### Calculated change in volume per atom and distance to the site's neighbours of point defects in crystals that contain silver

Given below are change in volume per atom and distance to the site's neighbours of 13 point defects in crystals that contain silver, as calculated with PET-MAD-S 1.6 using UPET.

| crystal | crystal structure | defect | change in volume (%) | mean distance to neighbours (Å) |
|---|---|---|---|---|
| Ag2S | Cmcm | 25% As, −1% biaxial strain in the (001) plane | 4.917 | 2.658 |
| SrAg4BiSb | R3m | Hg-doped, cell of 28 atoms | 1.005 | 3.220 |
| CuAgBr2 | P-4m2 | Te-doped, cell of 32 atoms | 0.789 | 2.576 |
| TiAg | P4/nmm | 12.5% In | 0.744 | 2.940 |
| Ag2Pt3 | C2/m | 12.5% Cd | 0.590 | 2.853 |
| InAg3 | Cu3Au type | Sn-doped, cell of 32 atoms | 0.368 | 2.980 |
| AlAg | P3m1 | 6.25% Zn | -0.058 | 2.844 |
| InAgO2 | R-3m | Mg-doped, cell of 28 atoms | -0.152 | 1.921 |
| Zr5AgSb3 | P6_3/mcm | 5% Hf | -0.168 | 3.235 |
| LuAg | CsCl type | Ga-doped, cell of 32 atoms | -0.182 | 3.033 |
| CdAgSb | half-Heusler | S-doped, cell of 24 atoms | -1.242 | 2.772 |
| AgO | P4_2/mmc | 25% N | -1.722 | 2.087 |
| MgAgSb | half-Heusler | Ge-doped, cell of 24 atoms | -1.902 | 2.707 |

Knowing the change in volume per atom of a crystal here says little about its distance to the site's neighbours. The distance to the site's neighbours ranges from 1.921 Å for Mg-doped InAgO2 to 3.235 Å for Zr5AgSb3 with 5% Hf.